**Calculated mean nearest-neighbour distance and density of crystals of four elements**

Below you will find 10 crystals of four elements, together with their mean nearest-neighbour distance and density. These numbers were calculated using the unnamed code and r2SCAN+rVV10+SOC.

```
crystal     structure  mean nearest-neighbour distance (Å)  density (g/cm³)
PbBi2Te2S2       R-3m                                 3.00             7.44
PbSb2Te2S2       R-3m                                 2.94             6.34
BiSbTe2S          R3m                                 2.93             6.74
InSbTe2Se         R3m                                 2.92             6.29
CdPbPF         P4/nmm                                 2.61             7.74
CaCdPF         P4/nmm                                 2.52             4.63
NbWMo2S8        P-6m2                                 2.42             5.45
MgBeGe2As4        I-4                                 2.36             4.52
YSc2Al2N5        Imm2                                 2.13             4.61
SiH9C3Cl       P2_1/m                                 1.22             1.20
```

In most cases, a crystal whose density is higher also has a larger mean nearest-neighbour distance. Compared with PbSb2Te2S2, CdPbPF has the higher density (7.74 g/cm³ against 6.34 g/cm³), yet its mean nearest-neighbour distance of 2.61 Å is smaller than the 2.94 Å of PbSb2Te2S2. Splitting the table in two is useful here: the 3 crystals that contain lead average 7.17 g/cm³ in density, and the others average 4.78 g/cm³. The density ranges from 1.20 g/cm³ for SiH9C3Cl up to 7.74 g/cm³ for CdPbPF.